Here I collect 8 point defects in crystals that contain titanium together with their substitution energy and change in volume per atom. All values come from my own PBE calculations in Quantum ESPRESSO.

| crystal | crystal structure | defect | substitution energy (eV) | change in volume (%) |
|---|---|---|---|---|
| HfTiS4 | Pc | P-doped, cell of 24 atoms | 1.83 | 0.03 |
| TiSiC2 | P6_3mc | As-doped, cell of 32 atoms | 2.48 | 4.21 |
| Ti3AlC2 | P6_3/mmc | Si-doped, cell of 48 atoms | 3.51 | 2.27 |
| Ba2TiNbO6 | P4/mmm | La-doped, cell of 30 atoms | −0.43 | −0.64 |
| TiN | rock salt | Ta-doped, cell of 32 atoms | 1.53 | 0.93 |
| TiTa3C4 | Pm-3m | Nb-doped, cell of 32 atoms | 0.85 | 0.53 |
| Ti2C | R-3m | B-doped, cell of 36 atoms | 1.17 | 0.59 |
| Ti2GeC | P6_3/mmc | Mo-doped, cell of 32 atoms | 1.16 | −0.44 |

- Of the crystals in the table, As-doped TiSiC2 has the largest change in volume per atom (4.21 %) and La-doped Ba2TiNbO6 the smallest (−0.64 %).
- As a rough rule, the higher the substitution energy, the larger the change in volume per atom, with some exceptions.
- Not every pair fits. For P-doped HfTiS4 and B-doped Ti2C the substitution energy is 1.83 eV and 1.17 eV, the change in volume per atom 0.03 % and 0.59 %, so P-doped HfTiS4 has the smaller change in volume per atom in spite of its higher substitution energy.

Every defect considered is neutral, and I measure its energy against the pure elements as the source and sink of atoms.